The following table summarises the minimum direct gap, density and formation energy obtained so far for 10 crystals that contain cadmium. Every value comes from a calculation with PBE+D3(BJ), run in Quantum ESPRESSO.

| crystal | minimum direct gap (eV) | density (g/cm³) | formation energy (eV/atom) |
|---|---|---|---|
| Cd2TeSe (P-4m2) | 0.485 | 5.736 | -0.43 |
| Cd3SeS2 (C2) | 0.671 | 6.037 | -0.57 |
| RbCdBr3 (cubic perovskite) | 1.268 | 4.358 | -1.41 |
| SrCdAsI (Pmm2) | 1.308 | 4.066 | -0.75 |
| CdSnBr6 (R3) | 1.857 | 4.725 | -0.97 |
| CdI2 (P-3m1) | 2.304 | 5.712 | -0.86 |
| CaCdF4 (P4/nmm) | 2.901 | 4.322 | -2.87 |
| CdBr2 (R-3m) | 2.937 | 5.187 | -1.08 |
| CaCdCl4 (C2/m) | 3.793 | 3.104 | -1.87 |
| MgCdCl4 (P2/m) | 3.822 | 3.238 | -1.59 |

The highest density in the table belongs to Cd3SeS2 (6.037 g/cm³), and the lowest to CaCdCl4 (3.104 g/cm³). In most cases, the crystals whose density is higher are also those whose formation energy is higher. Against this trend, CdBr2 combines a higher density than SrCdAsI (5.187 g/cm³ versus 4.066 g/cm³) with a formation energy that is lower (-1.08 eV/atom versus -0.75 eV/atom).